Band gap and mean nearest-neighbour distance across single layers that contain bromine, calculated values

The band gap and mean nearest-neighbour distance of 14 single layers that contain bromine are tabulated below. I obtained them from calculations with rev-vdW-DF2, carried out in VASP 6.6.1.

```
crystal    band gap (eV)  mean nearest-neighbour distance (Å)
WBr2O2              0.66                               2.0857
Ni3BrCl5            0.77                               2.3973
TiMnS2Br2           0.00                               2.4757
CrAsBr              0.53                               2.4776
Ge2PBr              1.22                               2.4998
YBrO                4.60                               2.5385
WAsBr               0.80                               2.5929
NiIBr               0.21                               2.6146
BiBrO               2.43                               2.6235
Ag2IBr              1.57                               2.7856
CdBr2               3.15                               2.8024
SnPbBr4             2.27                               3.0213
PbBr2               2.78                               3.0570
PbIBr               2.69                               3.1233
```

PbIBr has the largest mean nearest-neighbour distance in the table, at 3.1233 Å, and WBr2O2 the smallest mean nearest-neighbour distance, at 2.0857 Å. Sorting the table by band gap puts most crystals in a similar order by mean nearest-neighbour distance, so a larger band gap usually means a larger mean nearest-neighbour distance. An example against the trend: YBrO has a larger band gap than SnPbBr4, 4.60 eV compared with 2.27 eV, and still a smaller mean nearest-neighbour distance, 2.5385 Å compared with 3.0213 Å. Ni3BrCl5 and NiIBr do not follow the tendency either. With 0.77 eV against 0.21 eV, Ni3BrCl5 has the larger band gap, but its mean nearest-neighbour distance is smaller, at 2.3973 Å compared with 2.6146 Å for NiIBr.